### Calculated densities of states near the Fermi level of crystals of space group C2/m

6 crystals of space group C2/m listed. Their densities of states near the Fermi level were calculated with PBE+D3(BJ), run in VASP. Note on geometry. Relaxed earlier with PBE, a different method. The mean atomic mass column comes from the formula, not from the calculations.

```
crystal   mean atomic mass (u)  DOS within 0.2 eV of the Fermi level (states/eV per atom)
K2AgF4                    37.4                                                      0.601
Al3Ag                     47.2                                                      0.315
K2AuF4                    50.2                                                      0.509
Cd3CuO4                   58.1                                                      0.252
Al2CuAg2                  66.7                                                      0.269
CuAu                     130.3                                                      0.306
```

For density of states near the Fermi level, K2AgF4 is at the top with 0.601 states/eV per atom and Cd3CuO4 at the bottom with 0.252 states/eV per atom. Crystals with a higher mean atomic mass mostly have a lower density of states near the Fermi level. Not without exceptions. CuAu is an exception with respect to Cd3CuO4. Its mean atomic mass is higher (130.3 u against 58.1 u), but its density of states near the Fermi level is higher (0.306 states/eV per atom against 0.252 states/eV per atom). The 3 crystals that contain copper average 0.276 states/eV per atom in density of states near the Fermi level. The others average 0.475 states/eV per atom.